# Mean nearest-neighbour distance, band gap and maximum zone-centre phonon frequency without LO shift for a set of crystals that contain fluorine

Listed below are the mean nearest-neighbour distance, band gap and maximum zone-centre phonon frequency without LO shift of 7 crystals that contain fluorine. All values were obtained from PBEsol calculations in VASP 6.6.1.

```
crystal      structure  mean nearest-neighbour distance (Å)  band gap (eV)  max. phonon at Γ, no LO shift (cm⁻¹)
ZnF2          P4_2/mnm                                2.028            3.4                                506.29
RbBrF6             R-3                                2.023            4.0                                553.95
RbNaMgF4        P4/mmm                                2.182            5.0                                518.93
LiMgAlF6          P312                                1.858            7.7                                575.54
K4HF3           P4/mmm                                2.655            3.6                                715.79
Na6Te2ClO8F      Fm-3m                                2.077            2.8                                801.97
Cs3AlF6          Fm-3m                                2.216            6.5                                555.94
```

The mean nearest-neighbour distance ranges from 1.858 Å for LiMgAlF6 to 2.655 Å for K4HF3. The data give no indication of a systematic dependence of the mean nearest-neighbour distance on the maximum zone-centre phonon frequency without LO shift.

It cannot be concluded from these calculations that all of the crystals can be made. Some have not been realized outside computation.